**Crystals of space group P312: volume per atom and density**

We calculated the volume per atom and density of 12 crystals of space group P312. The method was PET-OMat-S, and the program was UPET 0.3.1. The mean atomic mass in the table comes from the formula alone. No calculation was needed for it.

```
crystal    volume per atom (Å³)  mean atomic mass (u)  density (g/cm³)
ZrMoN2                   11.215                    54              8.0
V6PN2                    11.889                    41              5.7
CaHfMoO6                 13.679                    46              5.5
Ta4CN                    13.697                   125             15.2
CaZrMoO6                 13.796                    36              4.3
Al7Pt3WMo                15.330                    88              9.5
TaAl10Fe                 15.359                    42              4.6
TaAl10Re                 15.577                    53              5.7
KMgNiIO6                 15.714                    34              3.6
TaNbAl10                 16.306                    45              4.6
ZnSnPbCl6                27.562                    67              4.0
CdSnPbCl6                29.635                    72              4.1
```

In this table, the volume per atom mostly falls as the density rises. A few crystals may depart from this. The trend does not hold for Al7Pt3WMo and CaHfMoO6. Al7Pt3WMo has a higher density than CaHfMoO6 (9.5 g/cm³ and 5.5 g/cm³). Its volume per atom of 15.330 Å³ is still larger than the 13.679 Å³ of CaHfMoO6. Despite a larger volume per atom, Al7Pt3WMo is denser than CaHfMoO6. The heavier atoms of Al7Pt3WMo are the cause. Their mean mass is 88 u, against 46 u for CaHfMoO6, and density is mean atomic mass over volume per atom. Of all crystals listed, CdSnPbCl6 has the largest volume per atom (29.635 Å³). ZrMoN2 has the smallest volume per atom (11.215 Å³).